# Crystals of three elements: computed density, Debye temperature and mean nearest-neighbour distance

For 12 crystals of three elements, the density, Debye temperature and mean nearest-neighbour distance were calculated with r2SCAN+D4 using the unnamed code, and the results are collected in the following table.

| crystal | structure | density (g/cm³) | elastic Debye temperature (K) | mean nearest-neighbour distance (Å) |
|---|---|---|---|---|
| CsS2O6 | R-3m | 4.91 | 649 | 1.82 |
| CsSe2O6 | Fd-3m | 5.50 | 586 | 1.98 |
| AlGaS3 | R3c | 3.66 | 464 | 2.37 |
| Ga4AsP3 | Amm2 | 4.50 | 424 | 2.36 |
| GaAlAs2 | R3m | 4.53 | 375 | 2.45 |
| GaInAs2 | P-4m2 | 5.50 | 291 | 2.51 |
| GaAlSb2 | Pmn2_1 | 4.90 | 283 | 2.65 |
| ZnCdO2 | P3m1 | 6.32 | 272 | 2.01 |
| InAgS2 | R-3m | 6.06 | 254 | 2.67 |
| K3SI | R3 | 2.15 | 152 | 3.15 |
| Cu3AgBr4 | P-43m | 5.34 | 114 | 2.48 |
| CuAg3Br4 | P-43m | 5.27 | 64 | 2.53 |

A tendency can be seen for the mean nearest-neighbour distance to be smaller in crystals whose Debye temperature is higher. An exception to the tendency is found in GaAlAs2 and ZnCdO2, where the Debye temperature is higher for GaAlAs2 (375 K versus 272 K) while the mean nearest-neighbour distance of GaAlAs2 is larger (2.45 Å versus 2.01 Å). The Debye temperature spans from 64 K for CuAg3Br4 up to 649 K for CsS2O6.